**Table of surface energy and ionisation energy for films that contain oxygen**

Here you find 7 films that contain oxygen. For each of them, the surface energy and ionisation energy were calculated with PBE in Quantum ESPRESSO, and the table shows the results.

| crystal | crystal structure | film | surface energy (J/m²) | ionisation energy (eV) |
|---|---|---|---|---|
| GeO2(001) | P4_32_12 | 5.5 Å | 1.39 | 8.10 |
| NbBO4(110) | I4_1/amd | 6.7 Å | 1.22 | 7.84 |
| MgWO4(001) | P2/c | 5.0 Å | 0.69 | 7.77 |
| GeSnO4(100) | Pmn2_1 | 6.2 Å | 1.09 | 7.60 |
| TaAlO4(110) | C2/m | 7.2 Å | 0.73 | 7.21 |
| Li2HIO(001) | Pnma | 6.6 Å | 0.17 | 6.00 |
| TeO2(010) | P2_12_12_1 | 7.7 Å | 0.27 | 5.91 |

The highest ionisation energy in the table belongs to GeO2(001) and the lowest ionisation energy to TeO2(010). On the whole, the ionisation energy rises with the surface energy: where the surface energy is higher, the ionisation energy is mostly higher too. GeSnO4(100) and MgWO4(001) go against this tendency. The surface energy is 1.09 J/m² for GeSnO4(100) and 0.69 J/m² for MgWO4(001), so it is higher for GeSnO4(100), but the ionisation energy of GeSnO4(100) is lower: 7.60 eV compared with 7.77 eV.